The following table gives the calculated band gap and volume per atom of 8 crystals of space group I-42d. The calculations were carried out with PBE0 in the unnamed plane-wave code.

| crystal | band gap (eV) | volume per atom (Å³) |
|---|---|---|
| ZnGeSb2 | 1.10 | 28.556 |
| ZnPbP2 | 1.16 | 23.890 |
| InCuSe2 | 1.47 | 24.816 |
| ZnGeAs2 | 1.62 | 22.713 |
| GaCuSe2 | 2.02 | 22.117 |
| CdGeP2 | 2.34 | 22.433 |
| ZnGeP2 | 2.62 | 20.067 |
| AlCuSe2 | 2.95 | 21.903 |

Of all entries, the band gap of AlCuSe2 is the largest, with 2.95 eV. The band gap of ZnGeSb2 is the smallest, with 1.10 eV. Crystals with a larger band gap tend to have a smaller volume per atom. An exception is provided by InCuSe2 and ZnPbP2. The band gap is larger for InCuSe2, at 1.47 eV compared with 1.16 eV, yet the volume per atom of InCuSe2 is larger, at 24.816 Å³ compared with 23.890 Å³. In the series AlCuSe2 2.95 eV, GaCuSe2 2.02 eV, InCuSe2 1.47 eV, in which a single element is replaced by the next one down its group, the band gap falls at each step.